We report the lattice parameter a and density of 15 crystals of space group P3_121, calculated at the PET-OMat-S level with UPET. Values of the mean atomic mass are derived from the formula rather than from the calculations.

```
crystal	mean atomic mass (u)	a (Å)	density (g/cm³)
CdTe	120	4.627	6.2
HfO2	70	6.181	4.7
BaZnO2	59	5.973	5.5
SnO2	50	5.408	4.6
ZrO2	41	6.248	2.7
GeO2	35	5.090	4.0
AlAsO4	28	5.141	3.1
VO2	28	5.694	2.4
GaPO4	27	5.010	3.4
CoPO4	26	5.072	3.0
FePO4	25	5.198	2.8
MgF2	21	5.966	1.5
SiO2	20	5.010	2.5
CaLi2SiO4	18	4.986	2.8
CO2	15	4.080	3.3
```

Values of the density range from 1.5 g/cm³ for MgF2 to 6.2 g/cm³ for CdTe. On the whole, the data show a positive tendency, with a higher density mostly found alongside a higher mean atomic mass. VO2 and CO2 run counter to this tendency. The mean atomic mass of VO2 (28 u) exceeds that of CO2 (15 u), whereas the density of VO2 (2.4 g/cm³) is lower than that of CO2 (3.3 g/cm³). VO2 has the heavier atoms yet the lower density, a result attributable to its volume per atom of 19.358 Å³, compared with 7.424 Å³ for CO2.